## Volume per atom and Debye temperature of crystals that contain aluminium

The table holds calculated volume per atom and Debye temperature of 16 crystals that contain aluminium. Method: MACE-MPA-0. Program: MACE 0.3.16.

```
crystal          structure  volume per atom (Å³)  elastic Debye temperature (K)
LuAl2BiO6           P4/mmm                  10.4                            559
NbAl                P4/mmm                  16.9                            362
Sc2AlGa3N6            P31m                  12.4                            551
Al2Ga4As5N            P3m1                  21.6                            292
Al3Ga2InAs6           P31m                  24.5                            298
YAlAu         half-Heusler                  24.5                            198
Al5InN6               P31m                  11.4                            728
ZrHfAl6               Cmcm                  17.0                            505
TaNb2AlCo8             R3m                  12.5                            392
AlGa3P2N2               Pm                  15.5                            424
Al2NiAg               R-3m                  14.6                            328
TiAlMoC             P6_3mc                  13.4                            603
Al5GaAs5P               Cm                  22.9                            369
AlAgSnTe4              I-4                  34.7                            159
Al7Co2Ni2Cu4          P3m1                  14.1                            418
TiAl3Co3Mo            R-3m                  13.2                            435
```

Crystals with a higher Debye temperature mostly have a smaller volume per atom. ZrHfAl6 does not follow this. Its Debye temperature is higher than that of TaNb2AlCo8, 505 K against 392 K. Yet its volume per atom is larger: 17.0 Å³ against 12.5 Å³. Split the table by whether the crystals contain arsenic. The 3 that do have a mean volume per atom of 23.0 Å³. The others have a mean of 16.2 Å³.